Lattice parameter a and density computed for crystals of space group P-43m

The data set contains 6 crystals of space group P-43m. For each, the lattice parameter a and density were calculated with HSE06, using the unnamed code.

| crystal | a (Å) | density (g/cm³) |
|---|---|---|
| Ga4Bi3Sb | 6.2988 | 6.8 |
| Ga4BiSb3 | 6.1909 | 6.0 |
| MgCd3S4 | 5.8285 | 4.1 |
| Si4Ge3C | 5.2411 | 3.9 |
| Si4GeC3 | 4.6546 | 3.6 |
| Mg3CdS4 | 5.7165 | 2.8 |

Ga4Bi3Sb shows the highest density in the set, 6.8 g/cm³, while Mg3CdS4 shows the lowest, 2.8 g/cm³. As a tendency, the lattice parameter a is larger for crystals whose density is higher. Si4Ge3C and Mg3CdS4 run against the tendency: with a density of 3.9 g/cm³ against 2.8 g/cm³, Si4Ge3C has the higher density, whereas its lattice parameter a, 5.2411 Å against 5.7165 Å, is smaller.